### Maximum shift of a host atom and defect formation energy for a set of silicon vacancies

All values in the table below are results of calculations with r2SCAN in VASP 6.6.1. They give the maximum shift of a host atom and defect formation energy of 18 silicon vacancies.

| crystal | crystal structure | defect | max. shift of a host atom (Å) | defect formation energy (eV) |
|---|---|---|---|---|
| Si3C | P3m1 | Si vacancy (site 1 of 9), cell of 35 atoms | 0.5 | 0.21 |
| PdSi | Pnma | Si vacancy, cell of 31 atoms | 0.1 | 0.65 |
| PdRuSi4 | R-3m | Si vacancy (10-fold site), cell of 23 atoms | 0.2 | 1.18 |
| Si11Sn | Cm | Si vacancy (site 11 of 11), cell of 35 atoms | 2.1 | 1.46 |
| NbSi2 | P6_222 | Si vacancy, cell of 26 atoms | 0.1 | 1.74 |
| HfPtSi2 | Pmc2_1 | Si vacancy (next to 4 Hf, 2 Pt and 4 Si), cell of 31 atoms | 0.1 | 2.04 |
| ZrHf2TiSi8 | C222 | Si vacancy (next to 2 Hf, 9 Si, 1 Ti and 2 Zr), cell of 23 atoms | 0.1 | 2.13 |
| Si4Ge2SnC3 | P3m1 | Si vacancy (site 3 of 4), cell of 29 atoms | 0.8 | 2.25 |
| Si3Sn | R3m | Si vacancy (next to 3 Si and 1 Sn), cell of 27 atoms | 2.2 | 2.31 |
| Si10Ge12SnPb | P1 | Si vacancy (site 5 of 10), cell of 23 atoms | 0.4 | 2.54 |
| SiGe2 | P3m1 | Si vacancy (site 1 of 2), cell of 23 atoms | 0.5 | 2.65 |
| W3MoSi6Ge2 | Pm | Si vacancy (next to 1 Mo, 5 Si and 4 W), cell of 23 atoms | 0.1 | 2.82 |
| TaWMoSi6 | Fmm2 | Si vacancy (next to 1 Mo, 5 Si, 3 Ta and 1 W), cell of 26 atoms | 0.1 | 2.84 |
| Ru5Si3 | Pbam | Si vacancy (13-fold site), cell of 31 atoms | 0.4 | 3.54 |
| Si7Ge3 | C2 | Si vacancy (site 3 of 4), cell of 29 atoms | 0.3 | 3.73 |
| SiC | zinc blende | Si vacancy, cell of 31 atoms | 0.2 | 7.96 |
| Si5SnN8 | Pm | Si vacancy (site 2 of 5), cell of 27 atoms | 1.5 | 8.04 |
| Al2SiO5 | P-1 | Si vacancy (site 1 of 2), cell of 31 atoms | 0.2 | 14.93 |

The highest defect formation energy in the table belongs to the Si vacancy in Al2SiO5, with 14.93 eV, and the lowest to the Si vacancy in Si3C, with 0.21 eV. For the crystals in the table, the maximum shift of a host atom does not follow the defect formation energy in any evident way. The defect formation energy hardly distinguishes the Si vacancy in SiC from the Si vacancy in Si5SnN8 (7.96 eV against 8.04 eV). The maximum shift of a host atom, however, is 0.2 Å for the Si vacancy in SiC and 1.5 Å for the Si vacancy in Si5SnN8. The energies listed are those of neutral defects, referred to the pure elements for the atoms added or removed.